The table below gives the maximum atomic spin moment and gap between filled and empty levels of 9 point defects in crystals that contain oxygen. All values come from HSE03 calculations carried out in the unnamed code. A relaxation with PBE precedes these calculations and fixes the crystal structures.

| crystal | crystal structure | defect | max. spin moment of an atom (μB) | gap between filled and empty levels (eV) |
|---|---|---|---|---|
| Li2TaNbO6 | R3 | Ta vacancy, cell of 39 atoms | 0.92 | 0.00 |
| Zr4HfO10 | I4/m | Nb-doped, cell of 60 atoms | 0.58 | 1.56 |
| Mg2SiGeO6 | R3 | Ge vacancy, cell of 39 atoms | 0.55 | 0.00 |
| Li4SiO4 | P-1 | N-doped, cell of 36 atoms | 0.52 | 2.12 |
| CuAsH2O4 | Pna2_1 | H vacancy (site 2 of 2), cell of 31 atoms | 0.41 | 0.16 |
| Mg2SnO4 | Imma | Al-doped, cell of 28 atoms | 0.30 | 0.00 |
| LaYAl2O6 | Imm2 | Hg-doped, cell of 40 atoms | 0.24 | 0.87 |
| SnP2O7 | P-1 | F-doped, cell of 40 atoms | 0.17 | 1.16 |
| Sc2ZnGeO6 | R3 | Zn-on-Sc antisite (site 1 of 2), cell of 40 atoms | 0.17 | 0.00 |

In this table the maximum atomic spin moment and the gap between filled and empty levels show no clear relation.